# Elastic constant C44, longitudinal speed of sound, band gap and Debye temperature for a set of crystals that contain potassium

Each row of the table below is one of 6 crystals that contain potassium. The columns give the elastic constant C44, longitudinal speed of sound, band gap and Debye temperature, which we calculated with PBE in VASP. The band gaps we obtained with PBE are likely to be smaller than measured band gaps, since this is usually the case for PBE.

| crystal | structure | C44 (GPa) | longitudinal speed of sound (km/s) | band gap (eV) | elastic Debye temperature (K) |
|---|---|---|---|---|---|
| K3Sb | P6_3/mmc | 4.55 | 3.00 | 0.4 | 156.3 |
| K2Na2PBr | P4mm | 6.14 | 3.48 | 0.2 | 199.0 |
| RbKAu2 | Heusler | 7.04 | 1.92 | 0.1 | 109.6 |
| K2Sn2SbAs | P3m1 | 12.61 | 3.18 | 0.3 | 184.8 |
| KAg2PS4 | I-42m | 16.76 | 3.85 | 1.2 | 220.2 |
| KLaTi2O6 | Fm-3m | 102.45 | 7.90 | 1.7 | 653.7 |

The largest band gap in the table belonged to KLaTi2O6, with 1.7 eV, and the smallest to RbKAu2, with 0.1 eV. Next we compared the longitudinal speed of sound with the band gap. Crystals with a higher longitudinal speed of sound mostly had a larger band gap as well, though not in every case. Not all crystals followed this. Compared with K3Sb, K2Na2PBr had a higher longitudinal speed of sound, 3.48 km/s against 3.00 km/s, and still a smaller band gap, 0.2 eV against 0.4 eV.